**Point defects in crystals that contain selenium: change in volume per atom and maximum gap near the Fermi level**

Here we look at 15 point defects in crystals that contain selenium. Their change in volume per atom and maximum gap near the Fermi level were calculated with rVV10, using the unnamed plane-wave code, and are collected in the table.

```
crystal	crystal structure	defect	change in volume (%)	max. gap near the Fermi level (eV)
InSe	R3m	25% Al	-4.445	0.2
Ge4Se3S	Pm	16.7% Cl	-1.314	0.4
Mo4Te5Se3	Cm	5% As	-1.177	0.4
HgSe	P3_221	Mg-doped, cell of 24 atoms	-1.106	0.6
W2Mo2TeSe7	Cm	As-doped, cell of 48 atoms	-0.938	0.8
Ge4TeSe2S	Pm	Al-doped, cell of 32 atoms	-0.892	0.4
Mo2Te3Se	P3m1	8.33% Sb	-0.692	0.4
WTeSe	P6_3mc	As-doped, cell of 24 atoms	-0.485	0.5
WSe2	P6_3/mmc	As-doped, cell of 24 atoms	-0.476	0.7
Bi2Se3	R-3m	Ga-doped, cell of 35 atoms	-0.377	0.4
GeSe	Pnma	Be-doped, cell of 32 atoms	-0.301	0.9
W4Te3Se5	Cm	Ta-doped, cell of 24 atoms	0.586	0.7
Sb2Se3	Pnma	I-doped, cell of 40 atoms	2.107	0.6
SiSe2	Ibam	Bi-doped, cell of 48 atoms	2.146	1.3
HfSe2	CdI2 type	25% Te	3.514	0.7
```

The change in volume per atom ranges from −4.445 % for InSe with 25% Al up to 3.514 % for HfSe2 with 25% Te. If we order the crystals by maximum gap near the Fermi level, the change in volume per atom mostly increases along the list as well. A case that runs against it is As-doped W2Mo2TeSe7, whose maximum gap near the Fermi level of 0.8 eV exceeds the 0.4 eV of Ga-doped Bi2Se3, while its change in volume per atom of −0.938 % is smaller than the value for Ga-doped Bi2Se3, −0.377 %.